Table of density of states near the Fermi level, change in volume per atom and substitution energy for zinc-doped crystals

This table collects calculated values of density of states near the Fermi level, change in volume per atom and substitution energy for 8 zinc-doped crystals. The calculations used PBE as implemented in the unnamed code.

```
crystal  crystal structure                      defect  DOS within 0.4 eV of the Fermi level (states/eV per atom)  change in volume (%)  substitution energy (eV)
InSb                  Cmcm  Zn-doped, cell of 24 atoms                                                      0.405                 -1.47                     0.486
Ti2AlGa               Pmmm  Zn-doped, cell of 32 atoms                                                      0.829                 -0.26                     0.390
AlAg6Bi               Pmm2  Zn-doped, cell of 32 atoms                                                      0.273                 -0.14                     0.140
Mg5Al3                Amm2  Zn-doped, cell of 64 atoms                                                      0.427                 -0.13                    -0.084
Pd2SiGe             Pmc2_1  Zn-doped, cell of 32 atoms                                                      0.274                 -0.01                    -0.225
PtSi                  Pnma  Zn-doped, cell of 32 atoms                                                      0.275                  0.14                     2.207
Pt2Si3            P6_3/mmc  Zn-doped, cell of 30 atoms                                                      0.302                  0.41                     2.165
Al4CoAg               R-3m  Zn-doped, cell of 24 atoms                                                      0.458                  1.92                     0.944
```

Among these crystals, Zn-doped Ti2AlGa reaches the highest density of states near the Fermi level. The crystal with the lowest density of states near the Fermi level is Zn-doped AlAg6Bi. Within this set, knowing the substitution energy of a crystal says little about its density of states near the Fermi level. Averaged over the 3 crystals that contain silicon, the density of states near the Fermi level is 0.284 states/eV per atom. For the remaining crystals the mean is 0.478 states/eV per atom. The defects are taken as neutral. Any atom added or removed is exchanged with its pure element.